**Results for crystals of two elements: maximum atomic spin moments**

Calculated maximum atomic spin moments (method WC, code Quantum ESPRESSO 7.5) are tabulated for 12 crystals of two elements. All calculations start from structures previously relaxed with PBEsol. No calculation is involved in the mean atomic mass. It is fixed by the formula.

\begin{tabular}{lrrr}
\hline
crystal & structure & mean atomic mass (u) & max. spin moment of an atom (μB) \\
\hline
CoNi3 & Cu3Au type & 58.8 & 1.7 \\
VO2 & Pnma & 27.6 & 0.8 \\
Ni3Pt & R-3m & 92.8 & 0.8 \\
MnN & wurtzite & 34.5 & 1.1 \\
Rh3O4 & Fd-3m & 53.2 & 1.2 \\
FeCo & Fd-3m & 57.4 & 2.3 \\
MnAl & P4/mmm & 41.0 & 1.6 \\
CoNi3 & P4/mmm & 58.8 & 1.8 \\
MnTe & I-4m2 & 91.3 & 4.1 \\
Co3O4 & Fd-3m & 34.4 & 2.1 \\
FeCo5 & Cm & 58.4 & 2.5 \\
Ni3Cu & Cu3Au type & 59.9 & 0.5 \\
\hline
\end{tabular}

Of all entries, the maximum atomic spin moment is largest for MnTe, at 4.1 μB, and smallest for Ni3Cu, at 0.5 μB. In this set, knowing the maximum atomic spin moment gives no useful indication of the mean atomic mass.